Point defects in crystals that contain platinum and their calculated change in volume per atom and distance to the site's neighbours

For 7 point defects in crystals that contain platinum, I calculated the change in volume per atom and distance to the site's neighbours with r2SCAN+D3(BJ), using the unnamed code. The values are collected below.

```
crystal     crystal structure                                            defect  change in volume (%)  mean distance to neighbours (Å)
VPt3S8                  P-3m1                        Rh-doped, cell of 36 atoms                -2.881                             2.36
Pt4Te7S                  P3m1                        Bi-doped, cell of 36 atoms                 0.288                             2.76
TiPt2SnSe8               P3m1                        Ga-doped, cell of 48 atoms                -2.478                             2.60
PtSnSe2S2                Imm2                                          6.25% Cl                 0.090                             2.63
PtSnS4                  P-3m1  11.1% In, +2% biaxial strain in the (0001) plane                 0.081                             2.62
Al4CuPt                  R-3m                        Cd-doped, cell of 24 atoms                 1.728                             2.62
PtS2                CdI2 type                                           11.1% V                -0.647                             2.40
```

Of the crystals listed, Bi-doped Pt4Te7S has the largest distance to the site's neighbours, at 2.76 Å, while Rh-doped VPt3S8 has the smallest, at 2.36 Å. The distance to the site's neighbours and the change in volume per atom broadly rise together. Crystals with a larger distance to the site's neighbours mostly also have a larger change in volume per atom. This does not hold for PtSnSe2S2 with 6.25% Cl and Cd-doped Al4CuPt. Although the distance to the site's neighbours of PtSnSe2S2 with 6.25% Cl is larger (2.63 Å compared with 2.62 Å), its change in volume per atom is smaller (0.090 % compared with 1.728 %).